For 9 arsenic vacancies I computed the maximum shift of a host atom and defect formation energy with PBEsol in VASP. The table gives the results.

```
crystal     crystal structure                                                defect  max. shift of a host atom (Å)  defect formation energy (eV)
BAs                  wurtzite                          As vacancy, cell of 35 atoms                           0.11                          5.62
TiAs                 P6_3/mmc            As vacancy (site 2 of 2), cell of 31 atoms                           0.12                          3.64
Mg3AsP                   Pmm2                          As vacancy, cell of 29 atoms                           0.11                          3.14
AlGaInAs3                Imm2  As vacancy (next to 2 Al and 2 In), cell of 29 atoms                           0.57                          2.88
Ga5InAs4P2                 Pm            As vacancy (site 1 of 4), cell of 23 atoms                           0.75                          2.53
Ga3In3As5P               Pmm2            As vacancy (site 2 of 3), cell of 23 atoms                           0.57                          2.47
AlGa7As6P2                 R3  As vacancy (next to 1 Al and 3 Ga), cell of 31 atoms                           0.96                          2.18
In4AsPN2                I-42m                          As vacancy, cell of 31 atoms                           0.24                          1.22
Mn2Cu2SbAs               P4mm                          As vacancy, cell of 23 atoms                           1.98                          1.03
```

As a tendency, the crystals whose maximum shift of a host atom is larger have a lower defect formation energy. This does not hold for the As vacancy in Ga5InAs4P2 and the As vacancy in In4AsPN2. With 0.75 Å against 0.24 Å, the As vacancy in Ga5InAs4P2 has the larger maximum shift of a host atom, yet its defect formation energy is higher: 2.53 eV against 1.22 eV.